## Films with (110) faces: work function and density of states near the Fermi level

Listed below are 19 films with (110) faces. Their work function and density of states near the Fermi level were calculated in GPAW 26.7.0 with LDA. Crystal structures relaxed with r2SCAN before these calculations.

```
crystal        crystal structure    film  work function (eV)  DOS within 0.2 eV of the Fermi level (states/eV per atom)
Al2RhIr(110)              P4/mmm   4.2 Å               5.196                                                       0.65
VWSi4(110)                  C2/m   8.8 Å               5.132                                                       0.59
Ag5Au4(110)               I4/mmm  12.2 Å               5.077                                                       0.30
NiPdSi2(110)                Pmm2   6.8 Å               5.051                                                       0.33
NiIrSiGe(110)               Pmm2   6.8 Å               4.939                                                       0.44
Mo(110)                      bcc  19.9 Å               4.846                                                       0.73
TiRu(110)              CsCl type   6.5 Å               4.846                                                       0.77
NbAlRu2(110)              P4/mmm   8.7 Å               4.826                                                       0.57
Ta2NbIr(110)             Heusler   6.8 Å               4.825                                                       0.98
AuSn(110)              CsCl type  14.8 Å               4.609                                                       0.44
TiTaSi4(110)                F222   8.3 Å               4.429                                                       0.57
TaC(110)             zinc blende  17.0 Å               4.388                                                       0.39
LiPd2Sn(110)             Heusler   4.4 Å               4.323                                                       0.44
LiBi(110)                 P4/mmm  14.2 Å               3.913                                                       0.43
HfNbC2(110)               P4/mmm   6.8 Å               3.686                                                       0.27
Li2CdGe(110)             Heusler   4.5 Å               3.585                                                       0.32
LiAg(110)              CsCl type   4.4 Å               3.545                                                       0.31
Sc6As2S(110)                C2/m   7.0 Å               3.530                                                       1.55
ScS(110)               rock salt   3.6 Å               3.369                                                       1.06
```

- Work function and density of states near the Fermi level show no clear relation in this table.
- Density of states near the Fermi level ranges from 0.27 states/eV per atom for HfNbC2(110) to 1.55 states/eV per atom for Sc6As2S(110).
- Li2CdGe(110) and Sc6As2S(110) have nearly the same work function (3.585 eV, 3.530 eV) but clearly different density of states near the Fermi level (0.32 states/eV per atom, 1.55 states/eV per atom).